We used UPET with PET-OMat-S to calculate the density and volume per atom of 10 crystals of four elements, and the table summarizes what came out. The column of mean atomic masses is derived from the formulas, not from the calculations.

```
crystal              density (g/cm³)  mean atomic mass (u)  volume per atom (Å³)
Mn3In2Co6Sb (P-3m1)             9.01                  72.5                  13.4
Mn3PtRu2Sb3 (P3m1)              8.95                 103.0                  19.1
NbWSi3Ge (Amm2)                 8.20                  72.3                  14.6
ZrHfSi2Ge2 (C2)                 7.53                  78.5                  17.3
AlAuHg2S4 (I-42m)               6.52                  94.2                  24.0
TaNbGeO6 (P4_2nm)               6.39                  49.2                  12.8
Cu3SbTeS3 (Cm)                  5.12                  67.0                  21.7
Al4NiPdO8 (F-43m)               4.64                  28.6                  10.3
Ti2NbNiSi8 (Pmm2)               4.61                  39.3                  14.2
Al2B2PN3 (Fmm2)                 3.10                  18.6                   9.9
```

AlAuHg2S4 stands out with the largest volume per atom, 24.0 Å³, whereas the smallest value, 9.9 Å³, is found for Al2B2PN3. There is a general tendency for the mean atomic mass to be higher where the volume per atom is larger. Cu3SbTeS3 and Mn3In2Co6Sb run against this tendency. Although the volume per atom of Cu3SbTeS3 is larger, 21.7 Å³ as against 13.4 Å³, its mean atomic mass (67.0 u) is lower than that of Mn3In2Co6Sb (72.5 u).